**Crystals that contain nitrogen: volume per atom and formation energy**

These 11 crystals that contain nitrogen are listed with their volume per atom and formation energy, which we calculated with PBE+D3 in SIESTA. The mean atomic mass column comes from the formula alone, not from the calculations.

```
crystal     structure  volume per atom (Å³)  mean atomic mass (u)  formation energy (eV/atom)
Li4HN          I4_1/a                  9.39                  7.13                       -0.55
LiNO3             R3m                 10.79                 13.79                       -1.09
Mg2SiGeN4          Pc                 11.48                 25.67                       -1.07
Mg3Si2SnN6       P31m                 11.98                 27.65                       -0.88
Zn2SiGeN4          Pc                 11.09                 35.94                       -0.67
Zn2SiSnN4          Pc                 12.14                 41.70                       -0.50
Ga3InN4         P-43m                 12.74                 47.50                       -0.50
Ge3Sn3N8           R3                 13.41                 49.01                        0.13
Ga3In2N5           C2                 13.33                 50.88                       -0.40
Ba2H3Se6N       P-62m                 24.12                 63.79                       -0.60
InN          wurtzite                 16.19                 64.41                       -0.09
```

Sort by mean atomic mass and the formation energy mostly climbs along, though a few crystals step out of line. Compare Mg3Si2SnN6 and Li4HN. The mean atomic mass of Mg3Si2SnN6 is higher (27.65 u against 7.13 u), but its formation energy is lower (-0.88 eV/atom against -0.55 eV/atom). Compare Ba2H3Se6N with Zn2SiSnN4 as well. The mean atomic mass is higher for Ba2H3Se6N, 63.79 u against 41.70 u, yet the formation energy of Ba2H3Se6N is lower: -0.60 eV/atom against -0.50 eV/atom for Zn2SiSnN4. The highest formation energy belongs to Ge3Sn3N8, at 0.13 eV/atom, and the lowest formation energy to LiNO3, at -1.09 eV/atom. Ba2H3Se6N and InN have nearly the same mean atomic mass, 63.79 u and 64.41 u, but clearly different formation energies, -0.60 eV/atom and -0.09 eV/atom. The mean formation energy is -0.78 eV/atom for the 4 crystals that contain silicon and -0.44 eV/atom for all the others.